### Computed change in volume per atom and distance to the site's neighbours for point defects in crystals that contain magnesium

The table below lists change in volume per atom and distance to the site's neighbours for 12 point defects in crystals that contain magnesium, calculated with PBEsol in Quantum ESPRESSO 7.5.

| crystal | crystal structure | defect | change in volume (%) | mean distance to neighbours (Å) |
|---|---|---|---|---|
| MgRuSn4 | I4/mcm | Pt-doped, cell of 24 atoms | 2.00 | 2.88 |
| MgZnSe2 | P3m1 | 16.7% Sb | 2.85 | 2.75 |
| MgCuSi | P-62m | 16.7% Mn | -3.65 | 2.87 |
| Mg5Au | R32 | Cu-doped, cell of 24 atoms | -0.28 | 3.01 |
| Ba3MgNb2O9 | P-3m1 | 25% Ti | -0.79 | 1.99 |
| MgGeO3 | Cm | 16.7% Cu | -0.45 | 2.13 |
| MgSiN2 | Pna2_1 | 25% Al | 2.95 | 1.87 |
| MgSiO3 | C2/m | 25% Al | 0.68 | 1.79 |
| MgCdF4 | Cmmm | 25% O, +1.5% biaxial strain in the (010) plane | 0.38 | 2.24 |
| KMgF3 | cubic perovskite | 12.5% Bi | 9.84 | 2.27 |
| MgZn4O5 | Imm2 | 25% Fe | 0.31 | 1.98 |
| Mg2ZnCdTe4 | P3m1 | Sb-doped, cell of 32 atoms | 1.56 | 3.02 |

In this set, change in volume per atom does not follow distance to the site's neighbours in any clear way. Mean distance to the site's neighbours: 1.97 Å for the 4 crystals that contain oxygen, 2.61 Å for the remaining ones. Distance to the site's neighbours ranges from 1.79 Å for MgSiO3 with 25% Al to 3.02 Å for Sb-doped Mg2ZnCdTe4.